For 8 crystals with the half-Heusler structure that contain silicon, the longitudinal speed of sound and minimum optical phonon frequency were calculated with r2SCAN using VASP 6.6.1, and the results are given below.

| crystal | longitudinal speed of sound (km/s) | min. optical phonon at Γ (cm⁻¹) |
|---|---|---|
| NbCoSi | 7.309 | 290.00 |
| VNiSi | 6.985 | 273.55 |
| HfNiSi | 5.667 | 243.22 |
| CoPtSi | 5.379 | 236.81 |
| PtRhSi | 5.332 | 213.43 |
| NiRuSi | 5.322 | 221.40 |
| HfPdSi | 5.111 | 197.66 |
| PtIrSi | 5.057 | 189.43 |

For most crystals in the table, a higher minimum optical phonon frequency is accompanied by a higher longitudinal speed of sound. One deviation is found for NiRuSi and PtRhSi. The minimum optical phonon frequency is 221.40 cm⁻¹ for NiRuSi and 213.43 cm⁻¹ for PtRhSi, while the longitudinal speed of sound is 5.322 km/s and 5.332 km/s, so the longitudinal speed of sound of NiRuSi is lower despite its higher minimum optical phonon frequency. At the upper end of the range of minimum optical phonon frequency lies NbCoSi with 290.00 cm⁻¹. At the lower end lies PtIrSi with 189.43 cm⁻¹.